### Point defects in crystals that contain selenium and their computed distance to the site's neighbours and change in volume per atom

This table covers 13 point defects in crystals that contain selenium. The columns give distance to the site's neighbours and change in volume per atom, calculated with PET-OMat-S+D3(BJ) using UPET.

| crystal | crystal structure | defect | mean distance to neighbours (Å) | change in volume (%) |
|---|---|---|---|---|
| Mo4Se5S3 | Pm | 10% As | 2.564 | -0.72 |
| Zn4Cd4Te7Se | Pm | 25% Al | 2.675 | 1.78 |
| Sn2SeS3 | P3m1 | 5.56% I | 3.046 | 2.32 |
| SrMgSe2 | R-3m | 7.14% Br, −1.5% biaxial strain in the (0001) plane | 3.040 | 0.38 |
| MgZn4Se2S3 | R3m | 16.7% Cl | 2.652 | 3.18 |
| Zr2Sn2SeS7 | P3m1 | 25% Sb | 2.630 | 0.12 |
| WMoSe4 | P-6m2 | Sb-doped, +2.4% biaxial strain in the (0001) plane, cell of 24 atoms | 2.718 | 0.63 |
| Se5S | C2 | Sb-doped, cell of 36 atoms | 2.610 | -0.76 |
| GaIn3Te2Se2 | P3m1 | Cd-doped, cell of 32 atoms | 2.792 | -0.35 |
| Sb2Te2Se | R-3m | 12.5% Ti | 2.733 | -1.69 |
| GaInSeS | R3m | Pb-doped, cell of 28 atoms | 2.718 | 1.13 |
| Zn2SeS | R3m | Mg-doped, cell of 28 atoms | 2.471 | 0.96 |
| Ga2SeS | P3m1 | As-doped, cell of 32 atoms | 2.411 | -0.22 |

No clear pattern links the change in volume per atom to the distance to the site's neighbours in this set. The change in volume per atom ranges from -1.69 % for Sb2Te2Se with 12.5% Ti to 3.18 % for MgZn4Se2S3 with 16.7% Cl. Averaged over the 3 crystals that contain zinc, the change in volume per atom is 1.97 %. The remaining crystals give 0.08 %.